Listed below are 10 crystals that contain sulfur together with their maximum zone-centre phonon frequency without LO shift and Young's modulus, as calculated with rVV10 using the unnamed plane-wave code. The mean atomic mass in the table is not a calculated result but follows directly from the chemical formula.

```
crystal     structure  max. phonon at Γ, no LO shift (cm⁻¹)  Young's modulus (GPa)  mean atomic mass (u)
WMoS4           P-6m2                                   444                     92                 68.01
PtS2        CdI2 type                                   319                     89                 86.40
TaWS4           P-6m2                                   398                     81                 82.17
WMoTeS3        P2_1/m                                   408                     78                 83.93
Cr2SiGeS6          R3                                   488                     59                 39.71
GeSnSeS3         P3m1                                   333                     50                 61.08
In2Ge2S5        P-3m1                                   301                     49                 59.47
SiGeS4         I4_1/a                                   560                     47                 38.16
VSbS4           P-6m2                                   346                     39                 50.16
H2SeC6S2I2        P-1                                  3133                     23                 36.23
```

Of all entries, WMoS4 shows the highest Young's modulus and H2SeC6S2I2 the lowest, with values of 92 GPa and 23 GPa. The table shows a tendency for the Young's modulus to be higher in crystals whose mean atomic mass is higher. WMoTeS3 and WMoS4 run against this tendency. WMoTeS3 has the higher mean atomic mass of the two (83.93 u and 68.01 u), while its Young's modulus is lower (78 GPa and 92 GPa). In2Ge2S5 and Cr2SiGeS6 form a further exception: the higher mean atomic mass belongs to In2Ge2S5 (59.47 u compared with 39.71 u), yet its Young's modulus is lower (49 GPa compared with 59 GPa).